Calculated maximum atomic spin moment and maximum gap near the Fermi level of point defects in crystals that contain oxygen

For 8 point defects in crystals that contain oxygen, the maximum atomic spin moment and maximum gap near the Fermi level were calculated with r2SCAN0 using the unnamed code, and the results are given below. Geometries were taken from a prior relaxation with PBE.

\begin{tabular}{lrrrr}
\hline
crystal & crystal structure & defect & max. spin moment of an atom (μB) & max. gap near the Fermi level (eV) \\
\hline
ScGaCu2O4 & P-3m1 & Ga vacancy, cell of 31 atoms & 0.315 & 1.762 \\
Al2GaInO6 & Cm & Hg-doped, cell of 30 atoms & 0.234 & 2.303 \\
Sc2P3H3O9 & P6\_3/m & Sc vacancy, cell of 33 atoms & 0.559 & 4.691 \\
Li2PdO2 & Immm & 10\% N & 0.555 & 3.362 \\
Ba2HfTiO6 & Amm2 & F-doped, cell of 40 atoms & 0.398 & 3.036 \\
Sc2ZnGeO6 & R3 & 16.7\% F & 0.166 & 2.185 \\
ZrTiPb2O6 & P4mm & N-doped, cell of 40 atoms & 0.649 & 2.292 \\
Al2O3 & Pbcn & Al vacancy, cell of 39 atoms & 0.677 & 5.409 \\
\hline
\end{tabular}

The largest maximum atomic spin moment in the table belongs to the Al vacancy in Al2O3, at 0.677 μB, and the smallest to Sc2ZnGeO6 with 16.7% F, at 0.166 μB. A larger maximum gap near the Fermi level is, as a rule, accompanied by a larger maximum atomic spin moment. The tendency does not hold for Li2PdO2 with 10% N and N-doped ZrTiPb2O6. Although the maximum gap near the Fermi level of Li2PdO2 with 10% N, 3.362 eV, is larger than that of N-doped ZrTiPb2O6, 2.292 eV, its maximum atomic spin moment of 0.555 μB is smaller than the 0.649 μB of N-doped ZrTiPb2O6. Hg-doped Al2GaInO6 and N-doped ZrTiPb2O6 show that a similar maximum gap near the Fermi level need not mean a similar maximum atomic spin moment. The maximum gaps near the Fermi level are 2.303 eV and 2.292 eV, the maximum atomic spin moments 0.234 μB and 0.649 μB.